For 11 crystals of space group Pmn2_1, we calculated the formation energy, mean nearest-neighbour distance and density with PET-OMAD-S in UPET, and the results are collected in the table below. Unlike the other columns, the mean atomic mass is obtained from the formula rather than from the calculations.

\begin{tabular}{lrrrr}
\hline
crystal & formation energy (eV/atom) & mean atomic mass (u) & mean nearest-neighbour distance (Å) & density (g/cm³) \\
\hline
Al2PN & -0.783 & 25 & 2.020 & 2.820 \\
TiNbN & -1.295 & 52 & 2.082 & 6.815 \\
Si2GeC & 0.125 & 35 & 2.018 & 3.983 \\
Hf2TiNbN4 & -1.747 & 69 & 2.172 & 10.802 \\
HfAlN & -0.809 & 73 & 2.076 & 9.258 \\
PdPtGe2 & -0.524 & 112 & 2.483 & 11.600 \\
HfTiSi2 & -0.871 & 71 & 2.512 & 7.509 \\
TaPtSi2 & -0.453 & 108 & 2.524 & 12.386 \\
Ru2SbP & -0.300 & 89 & 2.469 & 9.650 \\
HfTiGe2 & -0.701 & 93 & 2.609 & 9.214 \\
Ge3C & 0.398 & 57 & 2.018 & 5.684 \\
\hline
\end{tabular}

The formation energy ranges from -1.747 eV/atom for Hf2TiNbN4 to 0.398 eV/atom for Ge3C. For these crystals, knowing the mean nearest-neighbour distance gives little indication of the formation energy. Of the crystals in the table, 4 contain nitrogen. Their mean formation energy is -1.159 eV/atom, whereas that of the others is -0.332 eV/atom.